For this entry we calculated the outward shift of the neighbours and density of states near the Fermi level of 11 titanium vacancies, using PBE as implemented in GPAW.

```
crystal,crystal structure,defect,mean outward shift of neighbours (Å),DOS within 0.4 eV of the Fermi level (states/eV per atom)
ZrTiSi4,Amm2,"Ti vacancy, cell of 29 atoms",-0.09,0.265
Hf2TiC3,P-3m1,"Ti vacancy, cell of 23 atoms",0.09,0.289
TiTaSi4,P2_1/m,"Ti vacancy, cell of 23 atoms",-0.10,0.312
Hf2Ti3NbC6,C2/m,"Ti vacancy (site 2 of 2), cell of 23 atoms",0.05,0.323
TiZnGa2,P4/mmm,"Ti vacancy, cell of 31 atoms",-0.06,0.372
Ti2SnC,P6_3/mmc,"Ti vacancy, cell of 31 atoms",0.09,0.408
Ti4InSbC2,P-6m2,"Ti vacancy (site 2 of 2), cell of 31 atoms",0.09,0.550
TiSi,Cmmm,"Ti vacancy, cell of 31 atoms",-0.06,0.671
Ti4Si3Ge,Fmmm,"Ti vacancy (site 2 of 2), cell of 31 atoms",-0.03,0.686
TiTaRe2,Heusler,"Ti vacancy, cell of 31 atoms",0.00,0.716
TiAl,P4/mmm,"Ti vacancy, cell of 31 atoms",-0.02,0.915
```

As far as this table goes, the density of states near the Fermi level and the outward shift of the neighbours are not related in any obvious way. Split the table in two: the 4 crystals that contain carbon average 0.08 Å in outward shift of the neighbours, and the rest average -0.05 Å.